Data on crystals that contain manganese: density and volume per atom

The table lists the density and volume per atom of 12 crystals that contain manganese, calculated with SevenNet-0 in SevenNet. Unlike the other columns, the mean atomic mass follows directly from each formula.

| crystal | structure | density (g/cm³) | mean atomic mass (u) | volume per atom (Å³) |
|---|---|---|---|---|
| VMnAlB2 | Amm2 | 5.31 | 31 | 9.664 |
| Mn3Zn2Cr3C2 | P-4m2 | 6.84 | 48 | 11.544 |
| MnGaCo2 | Heusler | 8.59 | 61 | 11.720 |
| MnAl3Ni4 | Im-3m | 6.36 | 46 | 12.105 |
| ZrMnO3 | R3c | 5.08 | 39 | 12.695 |
| Mn2ZnAl4Ni | Pmmm | 5.28 | 43 | 13.451 |
| Ti3TaMn4 | Fmmm | 8.28 | 68 | 13.640 |
| MnFePdPt | Pmmm | 12.41 | 103 | 13.787 |
| ZrHf3Mn8 | P3m1 | 10.38 | 89 | 14.215 |
| LaMn2Si2 | I4/mmm | 5.91 | 61 | 17.125 |
| Sr2Mn2ZnAs3 | I4mm | 5.52 | 72 | 21.628 |
| SrCaMn2Bi4 | P4mm | 7.68 | 134 | 29.008 |

SrCaMn2Bi4 has the largest volume per atom, 29.008 Å³, while VMnAlB2 has the smallest, 9.664 Å³. A higher mean atomic mass is, as a rule, accompanied by a larger volume per atom. The tendency does not hold for Mn3Zn2Cr3C2 and ZrMnO3. Although the mean atomic mass of Mn3Zn2Cr3C2, 48 u, is higher than that of ZrMnO3, 39 u, its volume per atom of 11.544 Å³ is smaller than the 12.695 Å³ of ZrMnO3.